We calculated the shear modulus and bulk modulus of 10 crystals that contain lead using PET-OMat-S as implemented in UPET 0.3.1, and the results are collected in the following table. Unlike the other columns, the mean atomic mass was obtained from the formula rather than from the calculations.

```
crystal,structure,shear modulus (GPa),mean atomic mass (u),bulk modulus (GPa)
CdCu2PbTe4,I-42m,13.29,119.64,41.69
Na2In3SnPb2,Pmmm,13.77,115.44,31.98
HfGe5Pb4,I-4,11.25,137.04,39.73
Sn2Pb2Te3Se,I4/mmm,19.59,139.20,40.53
TaPb2BiO6,C2/m,39.24,90.03,117.70
Mn2NiAuPb2,R3m,19.28,129.99,73.75
GeSnPbC,P3m1,10.80,102.64,52.91
Si5Ge5Pb2,P3m1,31.59,76.50,56.04
SrRu2PbO6,Fm-3m,56.82,59.30,156.76
Si5PbN8,Pm,90.74,32.83,149.11
```

The shear modulus is highest for Si5PbN8 (90.74 GPa) and lowest for GeSnPbC (10.80 GPa). Across the table, the bulk modulus generally follows the shear modulus: where the shear modulus is higher, the bulk modulus is usually higher too. For Na2In3SnPb2 and GeSnPbC the tendency does not hold. With 13.77 GPa, the shear modulus of Na2In3SnPb2 is higher than the 10.80 GPa of GeSnPbC, yet its bulk modulus, 31.98 GPa, is lower than 52.91 GPa. For the 3 crystals that contain tin, the mean shear modulus amounts to 14.72 GPa, whereas the other crystals have a mean of 37.46 GPa.